Mean nearest-neighbour distance, minimum optical phonon frequency and maximum zone-centre phonon frequency without LO shift of crystals of three elements

We list below the mean nearest-neighbour distance, minimum optical phonon frequency and maximum zone-centre phonon frequency without LO shift of 11 crystals of three elements. None of these numbers is measured: all come from PET-OMat-S calculations run in UPET.

```
crystal    structure  mean nearest-neighbour distance (Å)  min. optical phonon at Γ (cm⁻¹)  max. phonon at Γ, no LO shift (cm⁻¹)
VBC2            P3m1                                 1.76                              -79                                 841.7
TiWC2           P3m1                                 2.06                               57                                 717.9
Ga2CS            R3m                                 2.09                               97                                 598.6
Hf3RuN2           Cc                                 2.17                               87                                 575.5
W4Mo3N7         P3m1                                 2.18                               38                                 525.5
CuAgS           Cmcm                                 2.33                               34                                 302.9
Li2GeSe3        Imm2                                 2.42                               51                                 344.3
Ti3Co8W          R3m                                 2.47                              -66                                 374.2
Hf3Si4Ge7         Cm                                 2.52                              -46                                 347.0
GaCd4Ni5        P4/m                                 2.57                               53                                 232.1
CdAg2Pb        F-43m                                 3.07                               55                                  93.8
```

The mean nearest-neighbour distance ranges from 1.76 Å for VBC2 up to 3.07 Å for CdAg2Pb. The maximum zone-centre phonon frequency without LO shift and the mean nearest-neighbour distance tend to move in opposite directions: crystals with a higher maximum zone-centre phonon frequency without LO shift usually have a smaller mean nearest-neighbour distance. Ti3Co8W and CuAgS go against this. Although Ti3Co8W has the higher maximum zone-centre phonon frequency without LO shift of the two (374.2 cm⁻¹ and 302.9 cm⁻¹), its mean nearest-neighbour distance of 2.47 Å is larger than the 2.33 Å of CuAgS. A negative phonon frequency in a table like this one is the usual way of writing an imaginary frequency. Such a frequency indicates that the structure is unstable in the form in which it was computed.